The following table summarizes the substitution energy, distance to the site's neighbours, change in volume per atom and maximum gap near the Fermi level calculated for 10 point defects in crystals that contain tellurium, where every calculation used PBEsol in VASP.

| crystal | crystal structure | defect | substitution energy (eV) | mean distance to neighbours (Å) | change in volume (%) | max. gap near the Fermi level (eV) |
|---|---|---|---|---|---|---|
| Mg4Te2SeS | Amm2 | N-doped, cell of 32 atoms | 3.00 | 2.0332 | −3.74 | 1.4 |
| Zn2TeSe | R3m | Cl-doped, cell of 28 atoms | 1.02 | 2.6557 | 1.81 | 0.5 |
| Cd3TeSeS | P3m1 | I-doped, cell of 24 atoms | 0.14 | 2.9898 | 1.71 | 0.2 |
| Cd5TeSe4 | Imm2 | Ag-doped, cell of 30 atoms | 1.60 | 2.5913 | −0.84 | 0.4 |
| ZnCd4Te5 | R3m | Sb-doped, cell of 30 atoms | 1.48 | 2.6909 | −0.25 | 0.4 |
| ZnTe | zinc blende | C-doped, cell of 32 atoms | 5.34 | 2.4137 | −1.73 | 1.2 |
| MgTe | Imm2 | Bi-doped, +0.5% biaxial strain in the (110) plane, cell of 32 atoms | 2.67 | 2.8510 | 0.29 | 1.7 |
| Mg2HgTe2Se | I-4m2 | Au-doped, cell of 30 atoms | 0.97 | 2.6914 | −0.95 | 0.6 |
| Cd4TeSe3 | Cm | Br-doped, cell of 32 atoms | 0.46 | 2.8828 | 1.89 | 0.3 |
| Ga2HgTe4 | I-4 | Ge-doped, cell of 35 atoms | 1.06 | 2.6951 | 0.34 | 0.5 |

The distance to the site's neighbours and the change in volume per atom tend to increase together, so that crystals whose distance to the site's neighbours is larger mostly show a larger change in volume per atom. For Bi-doped MgTe and Cl-doped Zn2TeSe the tendency does not hold. With 2.8510 Å, the distance to the site's neighbours of Bi-doped MgTe is larger than the 2.6557 Å of Cl-doped Zn2TeSe, yet its change in volume per atom, 0.29 %, is smaller than 1.81 %.

All defects are neutral, and their energies refer to atoms exchanged with the pure elements.